Sheets that contain selenium: band gap, ionisation energy and electron affinity

The table below lists the calculated band gap, ionisation energy and electron affinity of 12 sheets that contain selenium. All values were obtained with LDA in SIESTA.

| crystal | form | band gap (eV) | ionisation energy (eV) | electron affinity (eV) |
|---|---|---|---|---|
| Mo2SeS3 | 2 layers | 1.25 | 5.9 | 4.68 |
| Ti2Tl2AsPSe10 | single layer | 0.82 | 5.9 | 5.05 |
| Bi2Te2Se | 2 layers | 0.46 | 5.3 | 4.81 |
| PtSnSe2S2 | 3 layers | 0.58 | 5.6 | 5.06 |
| WSe2 | 4 layers | 0.95 | 5.1 | 4.15 |
| PtSe2 | turned 180°, Se over Se | 0.83 | 5.7 | 4.83 |
| Bi4Te3Se3 | single layer | 0.91 | 5.8 | 4.94 |
| W2MoSe6 | single layer | 1.63 | 5.5 | 3.89 |
| HfSe2 | 4 layers | 0.23 | 5.5 | 5.31 |
| PbSe | 2 layers | 1.01 | 4.6 | 3.56 |
| Y2Se3 | single layer | 1.99 | 6.9 | 4.90 |
| Bi2Se3 | 2 layers | 0.43 | 5.9 | 5.48 |

Broadly speaking, band gap and electron affinity move in opposite directions in this table. The tendency does not hold everywhere. For Y2Se3, the band gap is 1.99 eV, above the 0.95 eV of WSe2, but the electron affinity of Y2Se3, 4.90 eV, is larger than that of WSe2, 4.15 eV. The comparison of Bi4Te3Se3 with Bi2Te2Se yields a further exception. Here Bi4Te3Se3 shows the larger band gap, 0.91 eV against 0.46 eV for Bi2Te2Se, and still its electron affinity is larger, namely 4.94 eV rather than 4.81 eV. The band gap ranges from 0.23 eV for HfSe2 to 1.99 eV for Y2Se3.